## Band gaps across crystals that contain hafnium

The table lists band gaps for 13 crystals that contain hafnium, calculated at the HSE06 level with VASP 6.6.1. The underlying crystal structures were obtained by relaxation with PBEsol. The column of mean atomic mass follows directly from each formula. Calculations of this kind cannot confirm that every crystal here can be made. Some exist only on paper.

| crystal | structure | mean atomic mass (u) | band gap (eV) |
|---|---|---|---|
| HfTiSi2O8 | Imm2 | 34 | 3.650 |
| HfSi2GeO8 | Cmm2 | 36 | 4.578 |
| ZrHfSiGeO8 | I-4m2 | 42 | 6.731 |
| SrHfAl2O6 | R32 | 42 | 5.277 |
| CaHfTiPbO6 | Pm | 57 | 4.303 |
| Zr2HfTiN4 | Pmm2 | 58 | 0.000 |
| Zr6HfRuN8 | P2/m | 59 | 0.000 |
| KLaHf2O6 | Amm2 | 63 | 5.102 |
| BaSrHf2O6 | R3m | 68 | 5.233 |
| HfTi2Pb3O9 | Cm | 69 | 3.415 |
| CaHf2PbO6 | Amm2 | 70 | 4.406 |
| HfNF | half-Heusler | 70 | 5.383 |
| ZrHfPb2O6 | I4mm | 78 | 3.231 |

Across the table, the band gap gives little indication of the mean atomic mass. Crystals that contain oxygen (10 in total) average 4.593 eV in band gap, the others 1.794 eV. SrHfAl2O6 and BaSrHf2O6 have nearly the same band gap (5.277 eV and 5.233 eV) but clearly different mean atomic masses (42 u and 68 u).